Using PBEsol as implemented in GPAW 26.7.0, the band gap and lattice parameter a were computed for 11 crystals of space group R3 that contain oxygen. The table summarizes these values.

```
crystal     band gap (eV)  a (Å)
AlGa2InO6           2.567  5.110
Sc2FeCoO6           0.582  5.131
Mg2ZrTiO6           3.290  5.190
MnFeRuBiO6          0.000  5.302
HfZn2PbO6           1.546  5.347
Ti2MnPbO6           1.242  5.375
YSc3O6              4.273  5.471
ZrHfCd2O6           2.550  5.530
NaLiBi2O6           0.711  5.532
NiPbBi2O6           0.357  5.768
CsKGeH6O6           3.825  6.904
```

No clear connection between the band gap and the lattice parameter a can be seen among these crystals. Of all the entries, AlGa2InO6 shows the smallest lattice parameter a and CsKGeH6O6 the largest, with values of 5.110 Å and 6.904 Å respectively.